Mean nearest-neighbour distance, lattice thermal conductivity at 300 K and density: crystals of three elements

This table holds calculated mean nearest-neighbour distance, lattice thermal conductivity at 300 K and density for 6 crystals of three elements. The method is r2SCAN, and the program is the unnamed code. Mean atomic mass comes straight from the formula, not from the calculations.

| crystal | structure | mean atomic mass (u) | mean nearest-neighbour distance (Å) | lattice thermal conductivity at 300 K (W/(m K)) | density (g/cm³) |
|---|---|---|---|---|---|
| LaTaO4 | P2/c | 64 | 2.00 | 6.11 | 7.69 |
| ZnGeAs2 | I-42d | 72 | 2.45 | 19.78 | 5.30 |
| MgZn2Te3 | Cmc2_1 | 90 | 2.67 | 9.55 | 4.92 |
| Cd2TeS | R3m | 96 | 2.62 | 4.75 | 5.31 |
| ZnCd3Te4 | P-43m | 114 | 2.73 | 5.21 | 5.66 |
| HgZnTe2 | P-4m2 | 130 | 2.71 | 1.84 | 6.79 |

- Crystals with a larger mean nearest-neighbour distance mostly have a higher mean atomic mass too.
- Cd2TeS and MgZn2Te3 are one counterexample. The mean nearest-neighbour distance of MgZn2Te3 (2.67 Å) is larger than that of Cd2TeS (2.62 Å), but the mean atomic mass of MgZn2Te3 (90 u) is lower than that of Cd2TeS (96 u).
- The mean nearest-neighbour distance ranges from 2.00 Å for LaTaO4 up to 2.73 Å for ZnCd3Te4.